# Table of density of states near the Fermi level and work function for films with (010) faces

Here are 8 films with (010) faces. For each I give the density of states near the Fermi level and work function as I calculated them at the PBEsol level with GPAW 26.7.0. The structures themselves come from an earlier relaxation with PBE.

| crystal | crystal structure | film | DOS within 0.2 eV of the Fermi level (states/eV per atom) | work function (eV) |
|---|---|---|---|---|
| WSiGe(010) | Cmcm | 12.1 Å | 0.5 | 4.34 |
| In2Ir(010) | Fddd | 5.0 Å | 0.5 | 4.34 |
| TaAl(010) | Cmmm | 10.5 Å | 0.6 | 4.18 |
| ZrTiSi2(010) | – | 8 Å, Zr at the surface | 0.6 | 3.37 |
| Nb2AsP(010) | Imm2 | 6.9 Å | 0.7 | 4.67 |
| CuAgS2(010) | P2_1/c | 9.5 Å | 0.7 | 5.56 |
| TaMo(010) | – | 9 Å, Ta at the surface | 0.8 | 4.74 |
| Co2Rh(010) | Immm | 9.0 Å | 1.5 | 4.76 |

The work function ranges from 3.37 eV for ZrTiSi2(010) up to 5.56 eV for CuAgS2(010). I see a general trend: a higher density of states near the Fermi level usually comes with a larger work function. An exception I noticed is ZrTiSi2(010): its density of states near the Fermi level of 0.6 states/eV per atom is above the 0.5 states/eV per atom of WSiGe(010), but its work function, 3.37 eV, is smaller than the 4.34 eV I get for WSiGe(010).